## Calculated lattice parameter a and density: crystals with the Heusler structure that contain iridium

Calculations with PBE in CP2K gave lattice parameter a and density for 6 crystals with the Heusler structure that contain iridium. The table collects the results. The mean atomic mass is taken from the formula, not from the calculations.

```
crystal,a (Å),density (g/cm³),mean atomic mass (u)
LiAl2Ir,6.039,7.6,63.3
LiZn2Ir,6.052,9.9,82.5
LiGa2Ir,6.105,9.9,84.7
TiZnIr2,6.128,14.4,124.4
IrWGe2,6.213,14.4,130.3
LiIn2Ir,6.557,10.1,107.2
```

The mean atomic mass and the lattice parameter a tend to rise together in this table. Compare TiZnIr2 with LiIn2Ir. The mean atomic mass of TiZnIr2 is higher: 124.4 u against 107.2 u. The lattice parameter a of TiZnIr2 is smaller: 6.128 Å against 6.557 Å. In the series LiAl2Ir 6.039 Å, LiGa2Ir 6.105 Å, LiIn2Ir 6.557 Å, one element moves down a group. The lattice parameter a grows with every step. At 6.557 Å, LiIn2Ir has the largest lattice parameter a in the table. At the other end stands LiAl2Ir, with 6.039 Å.